The table below lists the mean nearest-neighbour distance and surface energy of 8 films with (110) faces, all calculated with PET-MAD-S 1.6 in UPET.

| crystal | crystal structure | film | mean nearest-neighbour distance (Å) | surface energy (J/m²) |
|---|---|---|---|---|
| BAs(110) | zinc blende | 10.1 Å | 2.0370 | 1.6 |
| ZrHfCN(110) | P4/mmm | 4.6 Å | 2.2286 | 1.8 |
| AlP(110) | zinc blende | 11.6 Å | 2.3425 | 1.0 |
| ZnAgPt2(110) | P4/mmm | 4.0 Å | 2.6517 | 1.6 |
| AuSn3(110) | P4/mmm | 4.2 Å | 2.7782 | 0.5 |
| GeSnTe2(110) | P4/mmm | 6.1 Å | 2.7982 | 0.1 |
| MgAu(110) | CsCl type | 14.0 Å | 2.8079 | 1.0 |
| Li(110) | bcc | 7.3 Å | 2.9389 | 0.5 |

Li(110) comes out with the largest mean nearest-neighbour distance, at 2.9389 Å, while BAs(110) has the smallest mean nearest-neighbour distance, at 2.0370 Å. There is a rough trend that the mean nearest-neighbour distance is smaller where the surface energy is higher. MgAu(110) and AuSn3(110) go the other way. Although the surface energy of MgAu(110) (1.0 J/m²) is higher than that of AuSn3(110) (0.5 J/m²), the mean nearest-neighbour distance of MgAu(110) (2.8079 Å) is larger than that of AuSn3(110) (2.7782 Å).